Calculated band gap and volume per atom for crystals that contain tellurium

We calculated the band gap and volume per atom of 16 crystals that contain tellurium with r2SCAN, using the unnamed code, and the results are collected in the table. The mean atomic mass comes straight from the formula and is not an outcome of the calculations.

| crystal | structure | band gap (eV) | mean atomic mass (u) | volume per atom (Å³) |
|---|---|---|---|---|
| Cs2BiSbTe4 | C2/m | 1.01 | 138.37 | 40.660 |
| CdPbTe2 | Pmc2_1 | 1.10 | 143.70 | 40.186 |
| Lu2GeTe | I-42d | 0.67 | 137.54 | 35.455 |
| Hg3Te2Se | Imm2 | 0.00 | 155.99 | 33.435 |
| GaHgSbTe | R3m | 0.00 | 129.92 | 31.924 |
| ZnCdTe2 | Cm | 1.37 | 108.25 | 31.741 |
| Pb8Te4SeS3 | I4/mmm | 0.31 | 146.45 | 31.402 |
| BeCd4Te4Se | R3m | 1.02 | 104.80 | 31.389 |
| Ca4TeSe3 | Pm-3m | 2.34 | 65.60 | 27.819 |
| NaSc2AgTe4 | P4/mmm | 0.00 | 91.40 | 26.660 |
| Na2Au2TeSe | P4mm | 0.00 | 107.75 | 23.301 |
| Ge4TeSe2S5 | Cm | 0.00 | 61.36 | 21.677 |
| MgNi2Te3 | P6_322 | 0.00 | 87.42 | 20.931 |
| TeO2 | P2_12_12_1 | 3.49 | 53.20 | 15.845 |
| BaLiPrTeO6 | F-43m | 0.00 | 50.88 | 12.612 |
| MgGe2TeO6 | Fm-3m | 2.47 | 39.32 | 11.780 |

The mean atomic mass and the volume per atom tend to move together. A higher mean atomic mass usually comes with a larger volume per atom, but not in every case. The tendency does not always hold. For Hg3Te2Se the mean atomic mass is 155.99 u, for Cs2BiSbTe4 it is 138.37 u. The volume per atom of Hg3Te2Se is 33.435 Å³, which is smaller than the 40.660 Å³ of Cs2BiSbTe4. The volume per atom spans from 11.780 Å³ for MgGe2TeO6 up to 40.660 Å³ for Cs2BiSbTe4.

A calculation of this kind does not establish that each crystal can be made, and some of these are known only on paper.